## Calculated density, minimum optical phonon frequency and maximum zone-centre phonon frequency without LO shift of crystals that contain phosphorus

For each of 12 crystals that contain phosphorus, the table gives density, minimum optical phonon frequency and maximum zone-centre phonon frequency without LO shift. The values come from calculations with SevenNet-l3i5+D3(BJ), carried out in SevenNet 0.13.0.

| crystal | structure | density (g/cm³) | min. optical phonon at Γ (cm⁻¹) | max. phonon at Γ, no LO shift (cm⁻¹) |
|---|---|---|---|---|
| AlInP2 | P-4m2 | 3.7 | 107.06 | 407 |
| GaIn4P5 | I-4 | 4.7 | 79.11 | 333 |
| Al2AsPO8 | P222 | 2.7 | 70.86 | 1057 |
| Mg2PI | R3m | 3.0 | 24.27 | 438 |
| B5SbAs2P2 | Imm2 | 4.8 | 93.88 | 715 |
| AlIn4As4P | Cm | 5.1 | 49.17 | 375 |
| SiGe2P3 | Cm | 3.7 | 52.97 | 465 |
| Al3In5As4P4 | Cm | 4.5 | 47.65 | 401 |
| GaInP2 | P-4m2 | 4.5 | 86.93 | 348 |
| GaInAsP | Pmm2 | 5.0 | 77.29 | 334 |
| Al2In3As3P2 | R3m | 4.5 | 38.16 | 433 |
| Bi2PICl2 | Pmn2_1 | 5.8 | 26.43 | 299 |

A higher density mostly goes with a lower maximum zone-centre phonon frequency without LO shift in this set. The tendency does not hold in every case. Compare B5SbAs2P2 and AlInP2: the former has the higher density (4.8 g/cm³ against 3.7 g/cm³), but its maximum zone-centre phonon frequency without LO shift is higher (715 cm⁻¹ against 407 cm⁻¹). The density is highest for Bi2PICl2 (5.8 g/cm³) and lowest for Al2AsPO8 (2.7 g/cm³).